Formation energy, elastic constant C11 and shear modulus of crystals of space group I-4m2

Here are calculated formation energy, elastic constant C11 and shear modulus for 14 crystals of space group I-4m2. The calculations were done with PET-OMAD-S+D3(BJ) in UPET 0.3.1.

| crystal | formation energy (eV/atom) | C11 (GPa) | shear modulus (GPa) |
|---|---|---|---|
| Al2BSb2As | 0.105 | 118.91 | 36 |
| Ga4InSb5 | -0.045 | 88.94 | 24 |
| B5SbAs2P2 | -0.063 | 299.25 | 106 |
| In5SbAs2P2 | -0.092 | 96.78 | 25 |
| Ga4InSb3As2 | -0.094 | 95.39 | 25 |
| Al2GaSb2As | -0.128 | 107.04 | 30 |
| AlGa2As2N | -0.198 | 158.42 | 43 |
| Ga4InP5 | -0.319 | 145.25 | 41 |
| AlGa2As2P | -0.326 | 136.53 | 38 |
| Al5SbAs2P2 | -0.330 | 122.65 | 35 |
| Al5As2P3 | -0.446 | 142.21 | 39 |
| Ga4InN5 | -0.529 | 317.06 | 84 |
| Zn2BeSeS2 | -0.841 | 140.78 | 37 |
| Mg4CdS5 | -1.330 | 87.66 | 16 |

Between formation energy and elastic constant C11 there is no clear pattern in this table. Of all entries, Al2BSb2As has the highest formation energy, at 0.105 eV/atom, and Mg4CdS5 has the lowest, at -1.330 eV/atom. The 7 crystals that contain antimony have a mean formation energy of -0.092 eV/atom. The others average -0.570 eV/atom.